Below are 10 crystals of two elements. Their degree of spin polarisation near the Fermi level, maximum atomic spin moment and density of states near the Fermi level come from PW91 calculations run in GPAW. These values rest on structures relaxed earlier with PBEsol.

```
crystal   structure  degree of spin polarisation (%)  max. spin moment of an atom (μB)  DOS within 0.2 eV of the Fermi level (states/eV per atom)
Co2W         I4/mmm                             41.8                              0.32                                                        1.4
FeNi           R-3m                             45.1                              2.40                                                        0.9
Ti3Fe5        Im-3m                             43.6                              2.38                                                        0.6
FeNi3    Cu3Au type                             58.4                              2.82                                                        0.7
CoAg        WC type                             70.3                              1.72                                                        1.0
CoCu        WC type                             64.7                              1.55                                                        1.0
MnW            Cmmm                             37.6                              1.40                                                        0.9
FeSn         P6/mmm                             21.9                              1.69                                                        0.9
MoO2       I4_1/amd                             63.1                              1.61                                                        0.5
FePd3    Cu3Au type                             46.9                              3.18                                                        0.9
```

Knowing the maximum atomic spin moment of a crystal in this set says little about its degree of spin polarisation near the Fermi level. For CoAg the maximum atomic spin moment is 1.72 μB and the degree of spin polarisation near the Fermi level 70.3 %. For FeSn the maximum atomic spin moment is about the same, 1.69 μB, but the degree of spin polarisation near the Fermi level is 21.9 %.

Of the crystals in the table, CoAg has the highest degree of spin polarisation near the Fermi level, 70.3 %, and FeSn the lowest, 21.9 %. Taking only the 3 crystals that contain cobalt, the mean degree of spin polarisation near the Fermi level comes to 58.9 %, against 45.2 % for the remaining ones.